## Status of the band gaps calculations for crystals that contain sodium

I have now computed band gaps for 10 crystals that contain sodium with PBEsol+D3, running SIESTA 5.4.2, and the results are collected in the following table. Before these calculations, the structures had been relaxed with PBEsol. Mean atomic masses follow from the formulas alone. They are not output of the calculations.

| crystal | mean atomic mass (u) | band gap (eV) |
|---|---|---|
| NaBiS2 (P4/mmm) | 74 | 0.000 |
| NaLiAs2Se4 (Cm) | 62 | 0.533 |
| Na2ZnSnO4 (C2/m) | 37 | 1.692 |
| NaLiBi2Se4 (P4mm) | 95 | 0.169 |
| NaBiS2 (R-3m) | 74 | 1.409 |
| Na2MgCl4 (Pbam) | 30 | 5.075 |
| NaBiS2 (I4_1/amd) | 74 | 0.714 |
| NaLiAl2Se4 (C222_1) | 50 | 2.612 |
| NaBiS2 (Cccm) | 74 | 0.871 |
| NaLiP2Se4 (Cm) | 51 | 0.287 |

Of the crystals in the table, Na2MgCl4 has the largest band gap (5.075 eV) and NaBiS2 (P4/mmm) the smallest band gap (0.000 eV). I see a general tendency for a higher mean atomic mass to go with a smaller band gap.

I note an exception in NaBiS2 (R-3m) compared with NaLiP2Se4: its mean atomic mass is higher (74 u versus 51 u), while its band gap is larger (1.409 eV versus 0.287 eV). I see a further case with NaBiS2 (Cccm) and NaLiAs2Se4: NaBiS2 (Cccm) has the higher mean atomic mass (74 u, compared with 62 u for NaLiAs2Se4), but its band gap is larger, at 0.871 eV against 0.533 eV. The band gaps here come from PBEsol+D3, which usually gives values smaller than measured ones.